**Calculated minimum direct gap, electron affinity, surface energy and ionisation energy of films with (010) faces that contain phosphorus**

This table gives calculated values, not measured ones: the minimum direct gap, electron affinity, surface energy and ionisation energy of 12 films with (010) faces that contain phosphorus, obtained with PBEsol in VASP 6.6.1.

```
crystal           crystal structure    film  minimum direct gap (eV)  electron affinity (eV)  surface energy (J/m²)  ionisation energy (eV)
AlIn4Sb2P3(010)                  Cm   8.5 Å                    1.061                     4.0                   0.54                     5.0
Al2GaAs2P(010)                 Imm2  17.8 Å                    1.462                     4.4                   0.84                     5.3
AlIn2SbP2(010)                 Imm2   8.5 Å                    0.690                     4.1                   0.64                     4.7
GaPN2O(010)                      Cm  17.6 Å                    3.132                     4.3                   2.13                     7.2
AlGaIn3P5(010)                 Imm2   6.0 Å                    0.695                     4.9                   0.82                     5.2
Ga3In2As3P2(010)               Imm2   4.1 Å                    1.131                     3.8                   0.56                     5.0
Ga5As3P2(010)                    Cm   3.9 Å                    1.748                     3.7                   0.61                     5.3
Ga2AsP(010)                      Cm   5.9 Å                    1.301                     4.6                   0.74                     5.5
Ga3Sb2P(010)                   Imm2  12.5 Å                    0.383                     4.3                   0.56                     4.5
In3SbAsP(010)                    Cm   6.5 Å                    0.761                     4.6                   0.56                     4.9
Al2In3As3P2(010)                 Cm   4.1 Å                    1.868                     3.7                   0.57                     5.4
Al2B3P5(010)                     Cm   6.8 Å                    0.789                     4.8                   1.12                     5.5
```

The surface energy ranges from 0.54 J/m² for AlIn4Sb2P3(010) to 2.13 J/m² for GaPN2O(010). The table shows a tendency for the ionisation energy to increase along with the surface energy. Counter to this tendency, the ionisation energy of AlGaIn3P5(010) (5.2 eV) is lower than that of Al2In3As3P2(010) (5.4 eV), even though the surface energy of AlGaIn3P5(010) is higher (0.82 J/m² vs 0.57 J/m²).